Using mBJ in VASP, we calculated the band gaps of 8 crystals that contain scandium, and the results are collected in the table below. The structures used here come from an earlier relaxation with r2SCAN, a different method from the one used for the values. The mean atomic mass in the table is not a calculated result, but follows directly from each formula.

| crystal | structure | band gap (eV) | mean atomic mass (u) |
|---|---|---|---|
| La3ScAl4O12 | Im-3m | 3.065 | 38 |
| YScIn2N4 | P2/m | 2.706 | 52 |
| ScTlSe2 | R-3m | 1.129 | 102 |
| YScGa2N4 | P4mm | 1.451 | 41 |
| LuScO3 | R3 | 5.388 | 54 |
| NaScSe2O6 | Pnma | 5.006 | 32 |
| LaLuYScO6 | R3 | 4.591 | 54 |
| La2LuScO6 | R3 | 4.534 | 59 |

In this table, the mean atomic mass does not rise or fall in any consistent way with the band gap. LuScO3 has the largest band gap in the table, 5.388 eV, and ScTlSe2 the smallest band gap, 1.129 eV. Among the 5 crystals that contain oxygen, the mean band gap comes to 4.517 eV, whereas the other crystals average 1.762 eV.